This table lists the lattice parameter b and lattice parameter c of 10 crystals of space group C222 that contain gold, calculated with PET-MAD-S 1.6 in UPET 0.3.1.

| crystal | b (Å) | c (Å) |
|---|---|---|
| Ca2AuPd3Si4 | 9.93 | 5.967 |
| Ca2Au3PdSi4 | 10.06 | 6.058 |
| In8CuAu | 12.06 | 6.262 |
| Sr2AuPd3Ge4 | 10.16 | 6.302 |
| Sr2Au3PdGe4 | 10.33 | 6.368 |
| CuAuSn8 | 11.90 | 6.453 |
| AuPdSn8 | 11.79 | 6.491 |
| AuPtSn8 | 11.76 | 6.497 |
| AuHgSn8 | 12.27 | 6.580 |
| Al8Cu2AgAu | 8.49 | 8.664 |

The largest lattice parameter c in the table belongs to Al8Cu2AgAu, at 8.664 Å, and the smallest lattice parameter c belongs to Ca2AuPd3Si4, at 5.967 Å. Knowing the lattice parameter c of a crystal here doesn't tell you much about its lattice parameter b. On average, the lattice parameter c is 7.126 Å for the 3 crystals that contain copper and 6.323 Å for the rest.

Whether every one of these crystals can be made is not something these calculations show. A few exist only on paper.